# Table of maximum gap near the Fermi level and maximum atomic spin moment for point defects in crystals that contain oxygen

Calculations with PBEsol+U in VASP give the maximum gap near the Fermi level and maximum atomic spin moment of 9 point defects in crystals that contain oxygen. The table collects the results. The crystal structures had been relaxed beforehand with r2SCAN.

```
crystal          crystal structure                                             defect  max. gap near the Fermi level (eV)  max. spin moment of an atom (μB)
Li4Nb3Mn3Te2O16                 Cm  Mn-on-Li antisite (site 4 of 4), cell of 28 atoms                                 1.5                             4.603
MgMnO2                        C2/m                         Cr-doped, cell of 32 atoms                                 1.1                             4.595
SrTiO3                      I4/mcm                         Mn-doped, cell of 40 atoms                                 1.3                             2.957
GeNi2O4                     spinel                         Cl-doped, cell of 56 atoms                                 1.3                             1.793
HfTi2GeO8                       P3                                            12.5% N                                 3.0                             0.524
BiVO4                     I4_1/amd                          W-doped, cell of 36 atoms                                 2.4                             0.498
HfW2O8                       P-3m1                         Ta-doped, cell of 33 atoms                                 3.6                             0.468
LiNbO3                         R3c                         Ga-doped, cell of 40 atoms                                 2.9                             0.461
TaInO4                        P2/c                         Zn-doped, cell of 24 atoms                                 3.6                             0.088
```

Crystals with a larger maximum gap near the Fermi level tend to have a smaller maximum atomic spin moment. The rule is not strict. The Mn-on-Li antisite in Li4Nb3Mn3Te2O16 is an exception. Its maximum gap near the Fermi level is larger than that of Mn-doped SrTiO3 (1.5 eV against 1.3 eV). Yet its maximum atomic spin moment, 4.603 μB, is larger than that of Mn-doped SrTiO3, 2.957 μB.